This table gives calculated values of formation energy, volume per atom and net spin moment per atom for 11 crystals of three elements. The calculations were done with PBE+U in VASP. Only the mean atomic mass column was not calculated in this way: it is taken from the formula.

```
crystal	formation energy (eV/atom)	volume per atom (Å³)	mean atomic mass (u)	net moment per atom (μB)
K3NiF6 (P-1)	-2.66	16.90	29	0.3
MgNi11O16 (C222)	-1.15	10.17	33	0.5
Fe6PbO8 (I4/mmm)	-1.39	15.09	45	0.0
Na2CrO3 (Fddd)	-1.99	10.87	24	0.0
La3VO6 (Cmc2_1)	-3.53	16.27	56	0.2
CrSO4 (Pnma)	-1.98	12.98	25	0.0
La3CoO6 (Cmc2_1)	-3.26	16.00	57	0.4
MgV2F8 (I4/mmm)	-3.25	11.09	25	0.4
Gd3GaRu2 (Fd-3m)	-0.28	21.66	124	3.7
K2Mn6O7 (P4_2/mnm)	-1.87	14.85	35	0.0
Eu4Cl6O (P6_3mc)	-2.95	26.11	76	2.5
```

The highest formation energy in this table is that of Gd3GaRu2, −0.28 eV/atom, while the lowest is that of La3VO6, −3.53 eV/atom. If you compare the formation energy with the volume per atom, you will not find any clear pattern here.